# Table of band gap on the k-point mesh and maximum atomic spin moment for crystals that contain aluminium

We calculated the band gap on the k-point mesh and maximum atomic spin moment of 16 crystals that contain aluminium with PBE+U in VASP 6.6.1. The table collects the results. A gap below 0.1 eV counts as zero. The column of mean atomic mass comes from the formula, not from the calculations.

```
crystal	gap on the k-point mesh (eV)	max. spin moment of an atom (μB)	mean atomic mass (u)
VAl7Bi4O18 (P2)	1.7	1.9	45.5
VAl2P3O12 (C2)	2.7	1.9	21.7
Sr2Al3NiO8 (P2_1)	2.1	2.1	31.6
AlInCo4O7 (P6_3/mmc)	1.0	2.7	37.7
Ba2CrAlO5 (Imma)	2.4	2.9	48.2
CrAlCdO4 (Imma)	2.5	3.0	36.5
Cr2Al4O9 (Pbam)	1.7	3.0	23.7
Mn4ZnAlO8 (F-43m)	0.0	4.2	31.4
Eu2Al2Fe15C3 (R-3m)	0.0	6.7	56.0
Eu5Al2Ru3 (I2_13)	0.0	6.8	111.7
Gd2Al3Pt6 (R-3c)	0.0	6.9	142.4
Gd6Al4Pt13 (Im-3m)	0.0	6.9	156.0
Gd3Al3SiB2 (P6_3/mmc)	0.0	6.9	66.9
GdAl10Cu2 (Cmcm)	0.0	7.0	42.6
GdAl4Ga (P6_322)	0.0	7.0	55.8
Gd3Al2Pt2 (Pbcm)	0.0	7.0	130.8
```

The crystals with a larger maximum atomic spin moment mostly have a smaller band gap on the k-point mesh. Against this tendency, CrAlCdO4 has a larger maximum atomic spin moment than VAl7Bi4O18 (3.0 μB and 1.9 μB) and still a larger band gap on the k-point mesh (2.5 eV and 1.7 eV). Averaged over the 8 crystals that contain oxygen, the maximum atomic spin moment is 2.7 μB. The remaining crystals average 6.9 μB.